**Elastic constant C33, Grüneisen parameter and minimum optical phonon frequency of crystals of space group R-3m**

VASP 6.6.1 calculations with PBEsol gave the elastic constant C33, Grüneisen parameter and minimum optical phonon frequency of the 7 crystals of space group R-3m in the table.

| crystal | C33 (GPa) | Grüneisen parameter at 300 K | min. optical phonon at Γ (cm⁻¹) |
|---|---|---|---|
| TiSiN2 | 615.45 | 1.61 | 277 |
| CoCuO2 | 543.30 | 1.10 | 140 |
| Sc2AlInN4 | 422.77 | 1.91 | 119 |
| KScO2 | 205.15 | 1.59 | 127 |
| CdPbSe2 | 86.50 | 2.13 | 62 |
| LiSbTe2 | 50.19 | 1.69 | 68 |
| Sr2N | 45.26 | 0.69 | 101 |

No crystal in the table exceeds TiSiN2 in minimum optical phonon frequency (277 cm⁻¹), and none falls below CdPbSe2 (62 cm⁻¹). On the whole, the minimum optical phonon frequency is higher for crystals whose elastic constant C33 is higher.

The tendency fails for CdPbSe2 compared with Sr2N. Its elastic constant C33 is higher (86.50 GPa against 45.26 GPa), but its minimum optical phonon frequency is lower (62 cm⁻¹ against 101 cm⁻¹). Crystals that contain nitrogen (3 in the table) average 166 cm⁻¹ in minimum optical phonon frequency, while the others average 99 cm⁻¹.